Data on surface energy and mean nearest-neighbour distance for films with (010) faces

For 9 films with (010) faces, the table reports surface energy and mean nearest-neighbour distance. All entries come from PET-OMat-S calculations run in UPET 0.3.1.

| crystal | crystal structure | film | surface energy (J/m²) | mean nearest-neighbour distance (Å) |
|---|---|---|---|---|
| CoIr2Ru(010) | Cm | 6.7 Å | 2.783 | 2.531 |
| Al3Ga2InN6(010) | Cm | 14.4 Å | 1.883 | 1.905 |
| TiTaSiGe(010) | Cm | 3.6 Å | 1.638 | 2.556 |
| ZrTiNiSi3(010) | Amm2 | 7.4 Å | 1.544 | 2.422 |
| Pd5PtSi3(010) | Amm2 | 16.8 Å | 1.362 | 2.444 |
| AlCuAg2(010) | Cm | 4.4 Å | 1.155 | 2.604 |
| Ti2CrN3(010) | Immm | 4.2 Å | 0.955 | 2.027 |
| PtGe2(010) | Pnnm | 6.2 Å | 0.876 | 2.525 |
| Zn2BeTeS2(010) | Imm2 | 3.9 Å | 0.257 | 2.234 |

- At 2.783 J/m², the surface energy of CoIr2Ru(010) is the highest listed. Zn2BeTeS2(010) sits at the other end with 0.257 J/m².
- Here, mean nearest-neighbour distance and surface energy show no consistent connection.
- CoIr2Ru(010) and TiTaSiGe(010) have nearly the same mean nearest-neighbour distance (2.531 Å and 2.556 Å) but clearly different surface energy: 2.783 J/m² against 1.638 J/m².